### On the volume per atom and formation energy of crystals of three elements

The following table holds calculated volume per atom and formation energy for 10 crystals of three elements. The calculations used PBE and were run in GPAW. The column of mean atomic mass follows from the chemical formula and was not calculated.

| crystal | mean atomic mass (u) | volume per atom (Å³) | formation energy (eV/atom) |
|---|---|---|---|
| BaSbCl (Cc) | 98.18 | 38.364 | -1.09 |
| Cd4Te3Se (P6_3mc) | 113.93 | 34.238 | -0.49 |
| InAu2Sb3 (Imm2) | 145.67 | 28.917 | -0.02 |
| YSc2Sb3 (Immm) | 90.68 | 26.860 | -1.01 |
| SiGe2Sn (I-42d) | 73.01 | 25.554 | 0.04 |
| In4CuAu (I422) | 119.97 | 21.731 | -0.09 |
| CoNiGe4 (P4/mmm) | 68.02 | 15.441 | -0.17 |
| MnFePd2 (I-4m2) | 80.91 | 14.215 | -0.04 |
| Al2CuRu (P4mm) | 54.64 | 13.547 | -0.48 |
| Si2GeC3 (P3m1) | 27.47 | 11.136 | -0.02 |

In most cases, where the mean atomic mass is higher, the volume per atom is larger too. InAu2Sb3 and BaSbCl depart from this pattern. The mean atomic mass is higher for InAu2Sb3 (145.67 u) than for BaSbCl (98.18 u), yet the volume per atom of InAu2Sb3, at 28.917 Å³, is smaller than the 38.364 Å³ found for BaSbCl. The tendency also fails for In4CuAu and YSc2Sb3. Of the two, In4CuAu has the higher mean atomic mass, at 119.97 u against 90.68 u, while its volume per atom (21.731 Å³) is smaller than that of YSc2Sb3 (26.860 Å³). A mean volume per atom of 31.380 Å³ is found for the 3 crystals that contain antimony, compared with 19.409 Å³ for the rest. No crystal here exceeds BaSbCl in volume per atom, and none falls below Si2GeC3.